The following table holds calculated energy above the bulk and mean nearest-neighbour distance for 14 sheets that contain tellurium. We run all calculations with rVV10 in the unnamed code.

| crystal | form | energy above the bulk (J/m²) | mean nearest-neighbour distance (Å) |
|---|---|---|---|
| Bi2Te3 | 3 layers | 0.413 | 3.1518 |
| SnTe | single layer | 0.484 | 2.9645 |
| CdPbTe2 | single layer | 0.817 | 2.9305 |
| GeBi2Te2S2 | 2 layers | 0.430 | 2.8897 |
| MgTiSnTe4 | single layer | 0.467 | 2.8745 |
| Hf3TiTe8 | 3 layers | 0.398 | 2.8697 |
| HfSnTe2Se2 | single layer | 0.354 | 2.8232 |
| MoTe2 | 4 layers | 0.471 | 2.7645 |
| Hf2Te3S | single layer | 0.321 | 2.7297 |
| CrTe2 | 2 layers | 0.617 | 2.7239 |
| CuTe | single layer | 0.420 | 2.6309 |
| ZrHfTeS3 | single layer | 0.346 | 2.6260 |
| MnFeP2Te6 | single layer | 0.441 | 2.5416 |
| FePTe3 | single layer | 0.450 | 2.5214 |

Sorting by mean nearest-neighbour distance does not bring the energy above the bulk values into any clear order. The mean nearest-neighbour distance ranges from 2.5214 Å for FePTe3 to 3.1518 Å for Bi2Te3.